### Table of transverse speed of sound and minimum direct gap for crystals that contain copper

For 10 crystals that contain copper, the transverse speed of sound and minimum direct gap were computed with PBE, using the unnamed code. The results are given in the table.

| crystal | structure | transverse speed of sound (km/s) | minimum direct gap (eV) |
|---|---|---|---|
| GaCd2CuS4 | I-42m | 2.3 | 0.5 |
| InCu7O4 | C2/m | 1.2 | 0.7 |
| LiIn2CuS4 | I-4 | 2.3 | 0.7 |
| AlCuSe2 | I-42d | 2.5 | 0.8 |
| NaCuO2 | C2/m | 2.7 | 0.9 |
| Ti2AlCuO6 | R3 | 4.0 | 1.0 |
| HfTiAlCuO6 | R3 | 3.1 | 1.1 |
| GaCuO2 | P6_3/mmc | 3.1 | 1.5 |
| MgCu2SiS4 | Pmn2_1 | 2.9 | 1.6 |
| CuScO2 | P6_3/mmc | 3.2 | 2.4 |

The minimum direct gap is largest for CuScO2 (2.4 eV) and smallest for GaCd2CuS4 (0.5 eV). The transverse speed of sound and the minimum direct gap tend to go together in this table: a higher transverse speed of sound usually comes with a larger minimum direct gap. The trend does not hold for Ti2AlCuO6 and MgCu2SiS4. The transverse speed of sound is 4.0 km/s for Ti2AlCuO6 and 2.9 km/s for MgCu2SiS4, while the minimum direct gap is 1.0 eV and 1.6 eV respectively, so the minimum direct gap of Ti2AlCuO6 is smaller.